Calculated density of states near the Fermi level, density and mean nearest-neighbour distance for crystals of space group Immm

Below are the density of states near the Fermi level, density and mean nearest-neighbour distance of 12 crystals of space group Immm. Every value was computed with PBEsol using VASP 6.6.1.

\begin{tabular}{lrrr}
\hline
crystal & DOS within 0.2 eV of the Fermi level (states/eV per atom) & density (g/cm³) & mean nearest-neighbour distance (Å) \\
\hline
CoP4 & 0.459 & 4.19 & 2.3086 \\
V2NiSi6 & 0.472 & 4.33 & 2.3821 \\
Al3Ga2 & 0.392 & 4.41 & 2.7775 \\
Sr3Fe2O5 & 0.499 & 5.57 & 2.0947 \\
BaY2PtO5 & 0.463 & 7.48 & 2.2075 \\
EuZnSn & 1.422 & 7.83 & 2.8196 \\
Zr2HfTi2N5 & 0.379 & 8.09 & 2.1833 \\
ZrRu2N3 & 0.731 & 9.12 & 2.1079 \\
Zr3Hf2C2N3 & 0.250 & 9.65 & 2.2642 \\
Hf2NbCN2 & 0.310 & 11.99 & 2.2238 \\
Ag2Au3 & 0.247 & 15.93 & 2.8541 \\
ReW3 & 0.637 & 19.82 & 2.7038 \\
\hline
\end{tabular}

The mean nearest-neighbour distance is largest for Ag2Au3 and smallest for Sr3Fe2O5, at 2.8541 Å and 2.0947 Å respectively. Set against each other, the density of states near the Fermi level and the mean nearest-neighbour distance of these crystals show no clear connection.